Calculated volume per atom, maximum zone-centre phonon frequency without LO shift and density of crystals that contain oxygen

In this round I calculated volume per atom, maximum zone-centre phonon frequency without LO shift and density for 6 crystals that contain oxygen using VASP 6.6.1 with r2SCAN, and I list the values here.

\begin{tabular}{lrrr}
\hline
crystal & volume per atom (Å³) & max. phonon at Γ, no LO shift (cm⁻¹) & density (g/cm³) \\
\hline
ZnO (rock salt) & 9.773 & 229.03 & 6.9 \\
CaAlSbO (P6\_3mc) & 21.688 & 785.33 & 3.9 \\
KNO2 (Imm2) & 18.319 & 1357.77 & 1.9 \\
BaSnSO6 (F-43m) & 12.142 & 767.77 & 5.8 \\
WMoO6 (P4mm) & 14.030 & 1028.95 & 5.6 \\
Ag3NO4 (P-43n) & 12.502 & 850.03 & 6.7 \\
\hline
\end{tabular}

- Of the crystals in the table, CaAlSbO has the largest volume per atom (21.688 Å³) and ZnO the smallest volume per atom (9.773 Å³).
- As far as I can see, the volume per atom tends to run against the density: where the density is higher, the volume per atom is usually smaller.
- The trend fails for CaAlSbO and KNO2. CaAlSbO leads in density, 3.9 g/cm³ to 1.9 g/cm³, and yet its volume per atom of 21.688 Å³ is larger than the 18.319 Å³ of KNO2.
- Despite the larger volume per atom of CaAlSbO, its density exceeds that of KNO2. I attribute this to the heavier atoms of CaAlSbO, with a mean atomic mass of 51 u compared with 21 u, since density is mean atomic mass over volume per atom.